Here we list 9 crystals that contain hydrogen together with their mean nearest-neighbour distance and density. The values are results of LDA calculations that we run in CP2K.

| crystal | mean nearest-neighbour distance (Å) | density (g/cm³) |
|---|---|---|
| InFeH2S4 (Amm2) | 1.931 | 3.9 |
| As3H5O10 (P-1) | 1.325 | 3.7 |
| Ni2HN (P-4m2) | 1.710 | 7.1 |
| Cs2HF (P4/mmm) | 2.971 | 4.5 |
| ScInTe2H2 (Pmm2) | 2.257 | 6.2 |
| Mg2CdH6 (Fm-3m) | 2.051 | 3.4 |
| MgH2 (rutile) | 1.881 | 1.5 |
| ZrH (P4_2/mmc) | 2.009 | 6.2 |
| CaMgHN (I4_1md) | 2.196 | 2.5 |

Ni2HN shows the highest density in the table, at 7.1 g/cm³, while MgH2 has the lowest, at 1.5 g/cm³. Sorting by mean nearest-neighbour distance does not bring the density values into any clear order. On average, the density comes to 2.5 g/cm³ for the 3 crystals that contain magnesium and to 5.3 g/cm³ for the rest.